Comparison of Fermi velocity, maximum atomic spin moment and degree of spin polarisation near the Fermi level across crystals of four elements

The table lists the Fermi velocity, maximum atomic spin moment and degree of spin polarisation near the Fermi level of 9 crystals of four elements, calculated with PBEsol in Quantum ESPRESSO 7.5. The structures used here are those obtained by relaxation with PBE.

| crystal | mean Fermi velocity (×10⁵ m/s) | max. spin moment of an atom (μB) | degree of spin polarisation (%) |
|---|---|---|---|
| CrFeCN (P3m1) | 2.37 | 1.3 | 20.4 |
| CsTiSeO (Pmm2) | 1.89 | 0.5 | 91.4 |
| MnFeNiPd (Pmmm) | 3.17 | 3.4 | 56.7 |
| FeNiPdPt (Pmmm) | 3.13 | 3.2 | 54.7 |
| MnFeCoNi (Pmmm) | 2.48 | 3.2 | 61.4 |
| VFeCoGe (F-43m) | 1.87 | 1.1 | 77.7 |
| RbTiSeO (Pmm2) | 1.81 | 0.6 | 98.0 |
| HfCrCN (P4/mmm) | 3.92 | 2.1 | 47.7 |
| TiAlCoNi (P4mm) | 2.55 | 0.5 | 0.8 |

The highest Fermi velocity in the table belongs to HfCrCN (3.92 ×10⁵ m/s), the lowest to RbTiSeO (1.81 ×10⁵ m/s). A higher degree of spin polarisation near the Fermi level generally goes with a lower Fermi velocity.

MnFeNiPd and CrFeCN depart from this. MnFeNiPd has the higher degree of spin polarisation near the Fermi level (56.7 % against 20.4 %), yet its Fermi velocity is higher (3.17 ×10⁵ m/s against 2.37 ×10⁵ m/s). Averaged over the 3 crystals that contain titanium, the Fermi velocity is 2.08 ×10⁵ m/s. The remaining crystals average 2.82 ×10⁵ m/s.